# Calculated densities for crystals that contain phosphorus

In this experiment 10 crystals that contain phosphorus were calculated with revPBE in VASP, and their densities are set out below. Only the mean atomic mass is not a computed value. It is given by the formula of each crystal.

```
crystal           mean atomic mass (u)  density (g/cm³)
GaP (wurtzite)                    50.3             3.94
NiP3 (Im-3)                       37.9             4.13
Hf2Si2PI (P4mm)                   95.2             7.57
TiRuP (P-62m)                     60.0             7.12
Al2SbP (R3m)                      51.7             3.34
Hf2Si2PBr (P4mm)                  87.3             7.70
InBP2 (P3m1)                      46.9             4.16
KZnP (P6_3/mmc)                   45.2             2.89
Hf2Si2PCl (P4mm)                  79.9             7.62
Sr2SnBiP2 (P4mm)                  94.1             5.07
```

Sorting the table by density shows the mean atomic mass increasing for the most part. An exception is NiP3: its density is higher than that of Al2SbP (4.13 g/cm³ against 3.34 g/cm³), yet its mean atomic mass is lower (37.9 u against 51.7 u). Al2SbP has heavier atoms than NiP3, yet it is less dense. The reason is that each atom occupies more space, 25.664 Å³ as opposed to 15.244 Å³. The same holds for Hf2Si2PBr relative to Hf2Si2PI. Its density is higher (7.70 g/cm³ against 7.57 g/cm³), while its mean atomic mass is lower (87.3 u against 95.2 u). No monotonic trend in the density emerges down the group: Hf2Si2PCl 7.62 g/cm³, Hf2Si2PBr 7.70 g/cm³, Hf2Si2PI 7.57 g/cm³.